**Calculated longitudinal speed of sound, c-axis product of resistivity and mean free path and heat capacity at 300 K of elemental crystals**

The table lists longitudinal speed of sound, c-axis product of resistivity and mean free path and heat capacity at 300 K for 9 elemental crystals, calculated with PBEsol in VASP.

\begin{tabular}{lrrrr}
\hline
crystal & structure & longitudinal speed of sound (km/s) & c-axis product of resistivity and mean free path (×10⁻¹⁶ Ω m²) & isobaric heat capacity at 300 K (J/(K·mol of atoms)) \\
\hline
Ta & bcc & 4.200 & 4.179 & 25.41 \\
Pt & P6\_3/mmc & 4.174 & 7.927 & 25.93 \\
Nb & bcc & 5.043 & 3.824 & 25.09 \\
Ca & P6\_3/mmc & 4.239 & 15.342 & 25.65 \\
Al & I4/mmm & 6.720 & 5.028 & 23.85 \\
Tc & hcp & 6.784 & 3.790 & 24.65 \\
Ru & hcp & 7.124 & 3.781 & 23.77 \\
Y & hcp & 4.064 & 6.149 & 25.75 \\
Ag & hcp & 3.909 & 8.687 & 25.39 \\
\hline
\end{tabular}

Of all entries, Ca shows the largest c-axis product of resistivity and mean free path (15.342 ×10⁻¹⁶ Ω m²) and Ru the smallest (3.781 ×10⁻¹⁶ Ω m²). A larger c-axis product of resistivity and mean free path mostly goes with a lower longitudinal speed of sound in this table. Ca and Y do not follow this tendency. Ca has the larger c-axis product of resistivity and mean free path (15.342 ×10⁻¹⁶ Ω m² against 6.149 ×10⁻¹⁶ Ω m²), but its longitudinal speed of sound is higher (4.239 km/s against 4.064 km/s). The c-axis product of resistivity and mean free path of Nb (3.824 ×10⁻¹⁶ Ω m²) is close to that of Tc (3.790 ×10⁻¹⁶ Ω m²), while their longitudinal speeds of sound are 5.043 km/s and 6.784 km/s.